I run r2SCAN calculations in VASP for 10 films that contain zinc, and the table shows the resulting ionisation energy, electron affinity and band gap. The structures come from an earlier relaxation with PBE, not with the method used here.

```
crystal,crystal structure,film,ionisation energy (eV),electron affinity (eV),band gap (eV)
Ca2Zn2SeS3(11-20),P3m1,4.2 Å,5.81,2.651,3.159
BaZnPF(100),P4/nmm,4.2 Å,4.21,2.679,1.532
ZnS(11-20),R3m,3.8 Å,6.50,3.006,3.497
ZnTe(11-20),wurtzite,10.9 Å,5.57,3.224,2.349
Zn4CdSe5(11-20),R3m,4.1 Å,6.11,3.457,2.652
Zn2SeS(11-20),R3m,7.9 Å,6.20,3.597,2.601
CaZn2Sb2(10-11),P-3m1,6.9 Å,4.45,3.623,0.830
ZnAs(001),Pbca,11.5 Å,4.91,4.050,0.862
Zn2Hg3Te4Se(010),Cm,9.0 Å,5.37,4.195,1.173
MgZn2HgO4(11-20),P3m1,5.0 Å,5.86,4.341,1.517
```

The ionisation energy ranges from 4.21 eV for BaZnPF(100) up to 6.50 eV for ZnS(11-20). On the whole, the ionisation energy rises with the band gap: where the band gap is larger, the ionisation energy tends to be higher too.

Compare Ca2Zn2SeS3(11-20) with Zn2SeS(11-20). The band gap is 3.159 eV for Ca2Zn2SeS3(11-20) and 2.601 eV for Zn2SeS(11-20). The ionisation energy is 5.81 eV and 6.20 eV. So Ca2Zn2SeS3(11-20) has the larger band gap and yet the lower ionisation energy. The mean ionisation energy is 6.17 eV among the crystals that contain sulfur (there are 3) and 5.21 eV among the others. BaZnPF(100) has an ionisation energy of 4.21 eV and MgZn2HgO4(11-20) one of 5.86 eV, although their band gap is almost the same (1.532 eV and 1.517 eV).